The table below gives the density and mean nearest-neighbour distance for 11 crystals of two elements. All numbers come from PBEsol calculations run in the unnamed code.

```
crystal   structure  density (g/cm³)  mean nearest-neighbour distance (Å)
EuSn3    Cu3Au type              8.2                                3.311
LaCe7         Fm-3m              9.4                                3.270
LaPd3    Cu3Au type             10.6                                2.935
Ti3Bi      P6_3/mmc              8.1                                2.851
VTe            Cmcm              7.2                                2.753
ZrS2           Pnma              4.9                                2.626
Ge9Sn           R3m              5.3                                2.473
Cu3As2        Pn-3m              6.7                                2.390
SnH        P4_2/mmc              6.3                                2.128
Ga2O3          Ia-3              6.2                                1.945
MnB2         P6/mmm              5.7                                1.898
```

Among these crystals, the density is highest for LaPd3, with 10.6 g/cm³. It is lowest for ZrS2, with 4.9 g/cm³. The columns for mean nearest-neighbour distance and density show a trend. The density mostly increases as the mean nearest-neighbour distance increases. One exception can be seen when ZrS2 is compared with SnH. ZrS2 has the larger mean nearest-neighbour distance, 2.626 Å against 2.128 Å. But its density is lower, 4.9 g/cm³ against 6.3 g/cm³. The tendency also fails for EuSn3 and LaPd3. EuSn3 has a mean nearest-neighbour distance of 3.311 Å, while LaPd3 has 2.935 Å. So EuSn3 has the larger mean nearest-neighbour distance. Its density is lower, though, with 8.2 g/cm³ against 10.6 g/cm³ for LaPd3.